What follows are the calculated mean nearest-neighbour distance and density of 8 crystals of space group Pmm2. The method was PBE+D3, and the program was CP2K. The mean atomic mass is not a computed result. It follows directly from each formula.

\begin{tabular}{lrrr}
\hline
crystal & mean atomic mass (u) & mean nearest-neighbour distance (Å) & density (g/cm³) \\
\hline
AlGaSbAs & 73 & 2.549 & 4.602 \\
GaIn3As3N & 82 & 2.440 & 5.682 \\
InAg2 & 110 & 2.920 & 9.438 \\
AlGaSbP & 62 & 2.483 & 4.160 \\
GaIn5Bi5P & 143 & 2.995 & 8.159 \\
GaInSbAs & 95 & 2.612 & 5.388 \\
LiAgSnSbAs & 86 & 2.689 & 5.648 \\
Ca2Mg2As2IBr & 61 & 2.723 & 2.891 \\
\hline
\end{tabular}

Of all the crystals here, InAg2 has the highest density, at 9.438 g/cm³. Ca2Mg2As2IBr has the lowest, at 2.891 g/cm³. In most cases, the crystals with the higher mean atomic mass also show the higher density. Compare GaInSbAs with GaIn3As3N. The mean atomic mass is 95 u for GaInSbAs and 82 u for GaIn3As3N. The density is 5.388 g/cm³ for GaInSbAs and 5.682 g/cm³ for GaIn3As3N. So GaInSbAs has the higher mean atomic mass but the lower density. The atoms of GaInSbAs are heavier than those of GaIn3As3N, yet GaInSbAs is the less dense of the two. The reason is space. Each atom in GaInSbAs takes up 29.372 Å³, against 23.852 Å³ in GaIn3As3N. Density is mean atomic mass divided by volume per atom, so the extra room outweighs the extra mass. On average, the density is 7.167 g/cm³ for the 4 crystals that contain indium. For the rest, it is 4.325 g/cm³. Computing a crystal's properties does not show that it can be made. Several of these crystals exist only on paper.